# Computed values for crystals of space group Ccce: lattice parameter b, lattice parameter a and density

Using PET-MAD-S 1.6 as implemented in UPET, the lattice parameter b, lattice parameter a and density were computed for 8 crystals of space group Ccce. The table summarizes these values. The mean atomic mass needs no calculation, since it is determined by the formula of each crystal.

| crystal | b (Å) | mean atomic mass (u) | a (Å) | density (g/cm³) |
|---|---|---|---|---|
| PtPb4 | 12.5485 | 204.78 | 6.699 | 12.1 |
| AuPb4 | 12.5059 | 205.15 | 6.880 | 11.5 |
| Ag4Bi | 15.1340 | 128.09 | 5.706 | 9.9 |
| IrSn4 | 11.5079 | 133.41 | 6.346 | 9.5 |
| In4Au | 12.2868 | 131.25 | 6.298 | 8.9 |
| AuSn4 | 12.0053 | 134.36 | 6.527 | 8.7 |
| AuGe4 | 10.8534 | 97.50 | 5.971 | 8.5 |
| AuSi4 | 10.4119 | 61.86 | 5.504 | 6.4 |

In general, the mean atomic mass is higher where the lattice parameter a is larger, with some exceptions. Not every pair follows this rule. With 5.971 Å against 5.706 Å, AuGe4 has a larger lattice parameter a than Ag4Bi, but its mean atomic mass is lower: 97.50 u compared with 128.09 u. Of all the entries, AuSi4 shows the smallest lattice parameter a and AuPb4 the largest, with values of 5.504 Å and 6.880 Å respectively. The series AuSi4 5.504 Å, AuGe4 5.971 Å, AuSn4 6.527 Å, AuPb4 6.880 Å differs only in one element, taken from successive rows of the same group, and its lattice parameter a increases throughout.